Results for mean nearest-neighbour distance, density and formation energy of crystals that contain tin

This table contains 11 crystals that contain tin. Their mean nearest-neighbour distance, density and formation energy were computed in UPET 0.3.1 with PET-OMAD-S. The mean atomic mass is included for reference and follows from the formula rather than from the calculations.

| crystal | mean nearest-neighbour distance (Å) | density (g/cm³) | formation energy (eV/atom) | mean atomic mass (u) |
|---|---|---|---|---|
| MgSiGeSnN4 (Pm) | 1.86 | 4.925 | -0.5004 | 37.5 |
| Si5Ge4SnC2 (Pm) | 2.16 | 4.535 | 0.2256 | 47.8 |
| ZnSnP2 (I-42d) | 2.40 | 4.585 | -0.1847 | 61.5 |
| ZnAu2SnSe4 (Ama2) | 2.49 | 7.233 | -0.1597 | 111.7 |
| Si2Ge3Sn3 (P3m1) | 2.50 | 4.998 | 0.0832 | 78.8 |
| Mg2GeSnSe6 (R3) | 2.59 | 5.110 | -0.5717 | 71.4 |
| Li13Sn5 (P-3m1) | 2.77 | 3.613 | -0.4320 | 38.0 |
| SiGeSn2Te8 (Pmmm) | 2.79 | 5.895 | 0.1901 | 113.2 |
| GeSn2Se3 (P-3m1) | 2.88 | 6.161 | -0.3702 | 91.2 |
| In4AgAu2Sn3 (Amm2) | 3.03 | 9.602 | -0.0152 | 131.7 |
| LaSnPb2 (P4/mmm) | 3.42 | 9.770 | -0.4431 | 168.0 |

For LaSnPb2 a mean nearest-neighbour distance of 3.42 Å was obtained, the largest in the set, and for MgSiGeSnN4 one of 1.86 Å, the smallest. Crystals with a larger mean nearest-neighbour distance tend to have a higher mean atomic mass as well. Against the trend, a larger mean nearest-neighbour distance is found for Li13Sn5 than for ZnAu2SnSe4 (2.77 Å and 2.49 Å), whereas the mean atomic mass of Li13Sn5 is lower: 38.0 u, compared with 111.7 u. The mean nearest-neighbour distance of Li13Sn5, 2.77 Å, is close to that of SiGeSn2Te8, 2.79 Å. The mean atomic mass, however, is 38.0 u for Li13Sn5 and 113.2 u for SiGeSn2Te8.